Calculated density and volume per atom of elemental crystals

The table below lists the density and volume per atom of 8 elemental crystals, as calculated with RPBE in the unnamed code.

| crystal | structure | density (g/cm³) | volume per atom (Å³) |
|---|---|---|---|
| Rb | I4/mmm | 1.5 | 95.35 |
| Cr | hcp | 7.1 | 12.19 |
| Sb | fcc | 7.2 | 28.08 |
| Fe | Fmmm | 7.9 | 11.69 |
| Fe | hcp | 8.9 | 10.43 |
| Pd | fcc | 11.2 | 15.74 |
| Hf | Cmcm | 12.1 | 24.51 |
| W | hcp | 18.2 | 16.75 |

The density ranges from 1.5 g/cm³ for Rb to 18.2 g/cm³ for W. When the volume per atom is compared with the density, no consistent pattern is found for these crystals. Density equals mean atomic mass over volume per atom. If the mass is expressed in u and the volume in Å³, a factor of 1.6605 converts the result to g/cm³.